Calculated with PBEsol+D3 in GPAW, the ionisation energy, electron affinity and band gap of 8 films that contain gallium are collected in the table below. Structures used here come from an earlier relaxation with PBEsol.

```
crystal          crystal structure    film  ionisation energy (eV)  electron affinity (eV)  band gap (eV)
Ga3SbAsP(11-20)               P3m1   6.1 Å                     5.0                     4.8           0.19
AlGaInAs3(100)                Imm2  10.3 Å                     5.0                     4.4           0.62
Ga5As3P2(010)                   Cm   5.9 Å                     5.2                     5.0           0.21
Ga3AsP2(11-20)                P3m1   7.8 Å                     5.2                     4.2           1.05
Ga2InP3(11-20)                P3m1   7.9 Å                     5.3                     4.1           1.22
GaN(110)               zinc blende   9.5 Å                     5.9                     4.2           1.68
AlGaS3(100)                   C2/m  22.7 Å                     6.1                     5.4           0.70
Ga2O3(100)                    C2/m  11.9 Å                     7.1                     4.9           2.21
```

Of the entries, 4 contain arsenic, and their mean ionisation energy is 5.1 eV, compared with 6.1 eV for the remaining crystals. The ionisation energy and the band gap tend to rise together: crystals with a higher ionisation energy mostly show a larger band gap. Compare AlGaS3(100) and Ga2InP3(11-20). Although the ionisation energy of AlGaS3(100) is higher (6.1 eV against 5.3 eV), its band gap (0.70 eV) is smaller than the 1.22 eV of Ga2InP3(11-20).